**Point defects in crystals that contain lanthanum: defect formation energy and density of states near the Fermi level**

We compute the defect formation energy and density of states near the Fermi level of 8 point defects in crystals that contain lanthanum with r2SCAN, using the unnamed code, and collect the results in the table.

```
crystal,crystal structure,defect,defect formation energy (eV),DOS within 0.4 eV of the Fermi level (states/eV per atom)
LaRh3B2,P6/mmm,"La vacancy, cell of 35 atoms",2.6,0.390
La2Ni2Sn,P4/mbm,"Ni vacancy, cell of 29 atoms",0.2,0.701
LaIrSi3,I4mm,"Si vacancy (5-fold site), cell of 44 atoms",1.9,0.306
LaRu4P12,Im-3,"Ru-on-P antisite, cell of 34 atoms",3.1,0.264
La4Cu3Bi8,P-4m2,"Cu vacancy (site 1 of 3), cell of 29 atoms",-0.2,0.405
LaSb,rock salt,"La vacancy, cell of 31 atoms",3.1,0.341
LaH2,fluorite,"H vacancy, cell of 47 atoms",1.5,0.335
CaLaSn,P6_3/mmc,"Sn-on-Ca antisite, cell of 36 atoms",0.3,0.611
```

A higher defect formation energy tends to go with a lower density of states near the Fermi level in this set. One exception involves the La vacancy in LaRh3B2 and the H vacancy in LaH2. The defect formation energy of the La vacancy in LaRh3B2 is higher (2.6 eV against 1.5 eV), but its density of states near the Fermi level is higher (0.390 states/eV per atom against 0.335 states/eV per atom). A similar exception appears for the La vacancy in LaSb and the Si vacancy in LaIrSi3: the defect formation energy of the La vacancy in LaSb is higher than that of the Si vacancy in LaIrSi3 (3.1 eV against 1.9 eV), but the density of states near the Fermi level of the La vacancy in LaSb is higher (0.341 states/eV per atom against 0.306 states/eV per atom). The study treats neutral defects only and takes the pure elements as the source and sink of exchanged atoms.